Crystals that contain boron: density and mean nearest-neighbour distance

We calculated density and mean nearest-neighbour distance for 9 crystals that contain boron with r2SCAN, using VASP, and put the results in the table below. The mean atomic mass follows directly from the chemical formula, so no calculation was needed for it.

```
crystal        structure  density (g/cm³)  mean nearest-neighbour distance (Å)  mean atomic mass (u)
GaIn4B3Sb8          P3m1            5.775                                2.488                 95.97
Ni2B        antifluorite            7.622                                2.086                 42.73
NdB6               Pm-3m            4.857                                1.867                 29.87
InB2As3             P3m1            5.399                                2.160                 60.20
AlBN2             Pmn2_1            3.407                                1.636                 16.45
Al2InBN4            P3m1            4.647                                1.788                 29.45
FeNiB               Fmmm            7.825                                2.130                 41.78
YScB4               Pmmm            4.393                                2.087                 29.52
InB5N6                Cm            4.449                                1.538                 21.08
```

There's a general trend here: the higher the mean atomic mass, the larger the mean nearest-neighbour distance, more or less. It doesn't hold for Ni2B compared with FeNiB. Its mean atomic mass is higher (42.73 u against 41.78 u), yet its mean nearest-neighbour distance, at 2.086 Å, is smaller than that of FeNiB, at 2.130 Å. The largest mean nearest-neighbour distance in the table belongs to GaIn4B3Sb8, at 2.488 Å, and the smallest to InB5N6, at 1.538 Å.